The 16 point defects in crystals that contain molybdenum in the table were treated with PBEsol in the unnamed plane-wave code, and their substitution energy, distance to the site's neighbours and density of states near the Fermi level are given as calculated.

<table>
<tr><th>crystal</th><th>crystal structure</th><th>defect</th><th>substitution energy (eV)</th><th>mean distance to neighbours (Å)</th><th>DOS within 0.4 eV of the Fermi level (states/eV per atom)</th></tr>
<tr><td>Al5Mo</td><td>P6_322</td><td>Ge-doped, cell of 36 atoms</td><td>0.3</td><td>2.78</td><td>0.21</td></tr>
<tr><td>MoP2</td><td>Cmc2_1</td><td>Zr-doped, cell of 36 atoms</td><td>-0.2</td><td>2.57</td><td>0.22</td></tr>
<tr><td>Al8Mo3</td><td>C2/m</td><td>Ge-doped, cell of 33 atoms</td><td>0.5</td><td>2.76</td><td>0.23</td></tr>
<tr><td>TaMoN</td><td>P4/nmm</td><td>V-doped, cell of 24 atoms</td><td>0.5</td><td>2.16</td><td>0.32</td></tr>
<tr><td>MoN</td><td>P6_3/mmc</td><td>Nb-doped, −0.8% biaxial strain in the (0001) plane, cell of 32 atoms</td><td>-1.6</td><td>2.14</td><td>0.38</td></tr>
<tr><td>WMoSi2C4</td><td>P3m1</td><td>Al-doped, cell of 32 atoms</td><td>0.8</td><td>2.00</td><td>0.39</td></tr>
<tr><td>NbMoN2</td><td>P-6m2</td><td>Ta-doped, cell of 32 atoms</td><td>0.0</td><td>2.19</td><td>0.40</td></tr>
<tr><td>TaNbMo4P6</td><td>Cm</td><td>As-doped, cell of 24 atoms</td><td>0.9</td><td>2.53</td><td>0.43</td></tr>
<tr><td>Mo3P2C</td><td>R32</td><td>S-doped, cell of 24 atoms</td><td>-1.6</td><td>2.43</td><td>0.44</td></tr>
<tr><td>TiAl4Mo</td><td>C2/m</td><td>V-doped, cell of 24 atoms</td><td>0.0</td><td>2.78</td><td>0.51</td></tr>
<tr><td>TaW5Mo2</td><td>Pm</td><td>Fe-doped, cell of 32 atoms</td><td>0.9</td><td>2.71</td><td>0.51</td></tr>
<tr><td>ZrMoN2</td><td>P-6m2</td><td>C-doped, cell of 36 atoms</td><td>0.9</td><td>2.26</td><td>0.52</td></tr>
<tr><td>Ti2MoSi2</td><td>P4/mbm</td><td>Cr-doped, cell of 30 atoms</td><td>0.6</td><td>2.49</td><td>0.53</td></tr>
<tr><td>AgMo</td><td>P2_1/m</td><td>Ti-doped, cell of 32 atoms</td><td>-0.8</td><td>2.84</td><td>0.58</td></tr>
<tr><td>Ru6WMo</td><td>P-6m2</td><td>Ni-doped, cell of 24 atoms</td><td>-0.1</td><td>2.68</td><td>0.91</td></tr>
<tr><td>OsMo3</td><td>Pm-3n</td><td>Ru-doped, cell of 32 atoms</td><td>0.1</td><td>2.76</td><td>0.97</td></tr>
</table>

No consistent trend links the distance to the site's neighbours to the density of states near the Fermi level here. The density of states near the Fermi level ranges from 0.21 states/eV per atom for Ge-doped Al5Mo to 0.97 states/eV per atom for Ru-doped OsMo3. Splitting the table into the 3 crystals that contain aluminium and the rest gives a mean density of states near the Fermi level of 0.32 states/eV per atom for the first group and 0.51 states/eV per atom for the second. Energies are for neutral defects, with the pure elements as the source and sink of exchanged atoms.